For 12 point defects in crystals that contain oxygen, we calculated the change in volume per atom and distance to the site's neighbours with MACE-MPA-0+D3(BJ), running MACE 0.3.16. Here is what came out.

```
crystal	crystal structure	defect	change in volume (%)	mean distance to neighbours (Å)
HgO	P3_221	Cl-doped, −0.75% biaxial strain in the (0001) plane, cell of 24 atoms	3.32	2.47
GeSnO4	Cmmm	V-doped, cell of 24 atoms	-2.23	1.97
GeSn3O8	Pmmm	Sb-doped, cell of 24 atoms	1.25	2.02
Sr2SnO4	Cmce	Pb-doped, cell of 28 atoms	2.78	2.17
LuScSi2O7	C2	F-doped, cell of 33 atoms	0.17	1.71
Zr3HfO8	P-4m2	Nb-doped, cell of 48 atoms	-0.44	1.94
LaLuO3	P3m1	11.1% Hf	-0.08	2.17
GaAgO2	R-3m	Au-doped, cell of 28 atoms	0.13	2.08
Al2O3	R-3c	Sc-doped, cell of 40 atoms	2.14	2.06
MgZn4O5	R3m	25% Al	-0.44	1.87
ZrHfO4	P-4m2	25% Bi	3.69	2.30
Mg2ZnO3	P-3m1	P-doped, cell of 54 atoms	3.02	2.28
```

ZrHfO4 with 25% Bi comes out on top for change in volume per atom with 3.69 %, while V-doped GeSnO4 sits at the bottom with −2.23 %. Where the distance to the site's neighbours is larger, the change in volume per atom is usually larger too. A case that breaks the pattern is V-doped GeSnO4 next to F-doped LuScSi2O7. Its distance to the site's neighbours is larger, 1.97 Å compared with 1.71 Å, and still its change in volume per atom is smaller, −2.23 % compared with 0.17 %. Sb-doped GeSn3O8 and LaLuO3 with 11.1% Hf break the tendency too, since LaLuO3 with 11.1% Hf reaches the larger distance to the site's neighbours (2.17 Å against 2.02 Å) but ends up with the smaller change in volume per atom (−0.08 % against 1.25 %).